Using Quantum ESPRESSO with LDA, we obtained the volume per atom and net spin moment per atom of 18 crystals of three elements, listed below.

| crystal | structure | volume per atom (Å³) | net moment per atom (μB) |
|---|---|---|---|
| Co2IBr3 | P-6m2 | 23.21 | 0.453 |
| MnNiAg2 | P4/mmm | 13.93 | 1.042 |
| CoNi2Pd3 | C2/m | 12.39 | 0.719 |
| RbCr2O6 | Fd-3m | 12.27 | 0.100 |
| VMn2Al | Heusler | 11.43 | 0.457 |
| Fe2Co2Pt | I4mm | 11.42 | 1.776 |
| V2InO4 | spinel | 11.24 | 0.604 |
| MnCuP | Pnma | 10.94 | 0.373 |
| Mn2P2O7 | P2_1/c | 10.89 | 0.909 |
| Al2Fe4Co | R-3m | 10.78 | 0.977 |
| MnFe2Ge | Heusler | 10.74 | 0.753 |
| VCo2Si | Heusler | 10.64 | 0.507 |
| SrFeO3 | cubic perovskite | 10.52 | 0.682 |
| MnNiP | Pnma | 10.50 | 0.605 |
| NbVO4 | Pmn2_1 | 10.47 | 0.257 |
| MnCoP | Pnma | 10.43 | 0.861 |
| TiFe2O4 | spinel | 10.24 | 1.143 |
| FeHO2 | Cmcm | 7.31 | 0.250 |

Fe2Co2Pt shows the largest net spin moment per atom in the table, at 1.776 μB, while RbCr2O6 shows the smallest, at 0.100 μB. Here the net spin moment per atom and the volume per atom appear largely unrelated.